## Crystals that contain bromine: effective hole mass and minimum optical phonon frequency

Below are the effective hole mass and minimum optical phonon frequency of 8 crystals that contain bromine. The calculations used PBE+D3(BJ) as implemented in GPAW 26.7.0. The mean atomic mass was obtained from the formula and is not an output of the runs.

| crystal | structure | hole mass (mₑ) | mean atomic mass (u) | min. optical phonon at Γ (cm⁻¹) |
|---|---|---|---|---|
| SrPbAsBr | Pmm2 | 0.9 | 112.41 | -30.6 |
| AuBr | P4_2/ncm | 1.0 | 138.44 | 21.4 |
| TiPbBr6 | R3 | 1.3 | 91.81 | 26.7 |
| NbBiBr8 | C2/m | 0.5 | 94.11 | 32.0 |
| BeBr2 | Ibam | 2.6 | 56.27 | 49.1 |
| NbSeSBr2 | P-1 | 2.1 | 72.75 | 68.7 |
| TiPBr | P3m1 | 1.2 | 52.91 | 118.4 |
| MoAsBr | R3m | 1.2 | 83.59 | 144.5 |

Of all entries, BeBr2 has the largest effective hole mass (2.6 mₑ) and NbBiBr8 the smallest effective hole mass (0.5 mₑ). Compared pair by pair, the crystal whose mean atomic mass is higher usually has the smaller effective hole mass. AuBr and NbBiBr8 go against this tendency. AuBr has the higher mean atomic mass (138.44 u against 94.11 u), yet its effective hole mass is larger: 1.0 mₑ against 0.5 mₑ. A negative frequency in the table stands for an imaginary frequency. It means that the structure is not stable in this form.